For 10 crystals that contain tin I give here the minimum direct gaps. The values come from my own calculations with G0W0@PBE, run in VASP 6.6.1. Before these calculations I relaxed the crystal structures with a different method, PBEsol. I did not calculate the mean atomic mass: it follows from the formula alone.

| crystal | structure | minimum direct gap (eV) | mean atomic mass (u) |
|---|---|---|---|
| SiSn | P-6m2 | 0.7 | 73 |
| ZrTiSn2O6 | P4mm | 3.0 | 47 |
| ZrSnO4 | I-4m2 | 5.1 | 46 |
| SnSe2 | I-42d | 1.9 | 92 |
| Si5Sn | I-4m2 | 0.8 | 43 |
| ZrSnO4 | Cmmm | 3.7 | 46 |
| SnC | P6_3mc | 1.4 | 65 |
| SnO2 | I-42d | 4.3 | 50 |
| MgSnN2 | I-42d | 1.9 | 43 |
| CsTlSnF6 | P3m1 | 8.3 | 63 |

Knowing the minimum direct gap of a crystal in this table tells little about its mean atomic mass.